**Density and mean nearest-neighbour distance for a set of crystals of space group Imma**

In the following table, 7 crystals of space group Imma are compared by their density and mean nearest-neighbour distance, each value calculated with PBEsol in VASP 6.6.1.

| crystal | density (g/cm³) | mean nearest-neighbour distance (Å) |
|---|---|---|
| MgTiO3 | 4.0 | 1.9599 |
| WSnTe4 | 7.3 | 2.7537 |
| SrNiPt | 10.6 | 2.7857 |
| Zr4SiC | 5.7 | 2.3429 |
| LaAu2 | 12.9 | 2.8984 |
| NiCu2O4 | 6.1 | 1.9026 |
| TaOs | 19.5 | 2.6899 |

LaAu2 has the largest mean nearest-neighbour distance in the table, 2.8984 Å, and NiCu2O4 the smallest mean nearest-neighbour distance, 1.9026 Å. A tendency can be seen for the density to be higher in crystals whose mean nearest-neighbour distance is larger. An exception to the tendency is found in SrNiPt and TaOs, where the mean nearest-neighbour distance is larger for SrNiPt (2.7857 Å versus 2.6899 Å) while the density of SrNiPt is lower (10.6 g/cm³ versus 19.5 g/cm³).